**Survey of formation energy and volume per atom across crystals that contain titanium**

The formation energy and volume per atom tabulated here were calculated for 10 crystals that contain titanium. The calculations used rev-vdW-DF2 and were run in VASP 6.6.1. Mean atomic masses are included for reference. They are fixed by the composition and do not come from the calculations.

| crystal | structure | mean atomic mass (u) | formation energy (eV/atom) | volume per atom (Å³) |
|---|---|---|---|---|
| TiPtS4 | P2/m | 61.9 | -0.8957 | 18.9 |
| Ti2Te3Se | P2_1/m | 92.9 | -0.8144 | 25.8 |
| TiPtSe4 | P2_1/m | 93.1 | -0.7252 | 21.8 |
| Hf2TiS6 | C2/m | 66.4 | -1.6304 | 20.9 |
| TiBrO | Pmmn | 47.9 | -2.3925 | 17.9 |
| Ti2NbSe4S2 | P3m1 | 63.2 | -1.1598 | 20.7 |
| Ti2GePbO6 | P4mm | 47.2 | -2.4477 | 13.0 |
| TiTaTe4 | P-3m1 | 123.2 | -0.5117 | 26.6 |
| TiCuGe2O5 | P3m1 | 37.4 | -1.5645 | 13.9 |
| Ti2VMoSe8 | P2/m | 72.9 | -0.8496 | 20.6 |

Of the crystals listed, TiTaTe4 has the highest formation energy, at -0.5117 eV/atom, and Ti2GePbO6 the lowest formation energy, at -2.4477 eV/atom. Taken as a whole, the table suggests that a higher formation energy usually accompanies a higher mean atomic mass.

One departure from the trend involves Hf2TiS6 and TiPtS4. The mean atomic mass is 66.4 u for Hf2TiS6 and 61.9 u for TiPtS4, whereas the formation energy is -1.6304 eV/atom and -0.8957 eV/atom respectively, so the formation energy of Hf2TiS6 is lower despite its higher mean atomic mass. A mean formation energy of -2.1349 eV/atom is found for the 3 crystals that contain oxygen, and one of -0.9410 eV/atom for those that do not.